Below are 11 crystals that contain hafnium with their bulk modulus and mean nearest-neighbour distance. The values come from calculations with PBEsol, run in VASP 6.6.1.

```
crystal              bulk modulus (GPa)  mean nearest-neighbour distance (Å)
ScHfSn (P4/nmm)                    89.6                                 2.97
Hf3Zn (Pmm2)                      106.8                                 2.96
Hf3Pt (Pm-3n)                     158.6                                 2.74
Hf4CoIr3Sb4 (P-43m)               166.5                                 2.65
HfGeS (P4/nmm)                    139.7                                 2.62
HfTiSi4 (F222)                    149.8                                 2.58
HfTaAlC (P-6m2)                   177.5                                 2.38
HfNi2Si2 (I4/mmm)                 191.6                                 2.37
Hf2CO (P-3m1)                     228.2                                 2.26
Hf3Ti2C5 (Immm)                   255.8                                 2.21
ZrHfO4 (P-4m2)                    198.8                                 2.07
```

ScHfSn has the largest mean nearest-neighbour distance in the table, 2.97 Å. ZrHfO4 has the smallest mean nearest-neighbour distance, 2.07 Å. The bulk modulus and the mean nearest-neighbour distance tend to run opposite. A higher bulk modulus usually comes with a smaller mean nearest-neighbour distance.

This does not hold for Hf3Pt and HfGeS. Hf3Pt has the higher bulk modulus of the two, 158.6 GPa against 139.7 GPa. Its mean nearest-neighbour distance of 2.74 Å is larger than the 2.62 Å of HfGeS. Hf4CoIr3Sb4 and HfTiSi4 likewise do not follow the tendency. With 166.5 GPa, the bulk modulus of Hf4CoIr3Sb4 is higher than the 149.8 GPa of HfTiSi4. Its mean nearest-neighbour distance of 2.65 Å is nonetheless larger than 2.58 Å.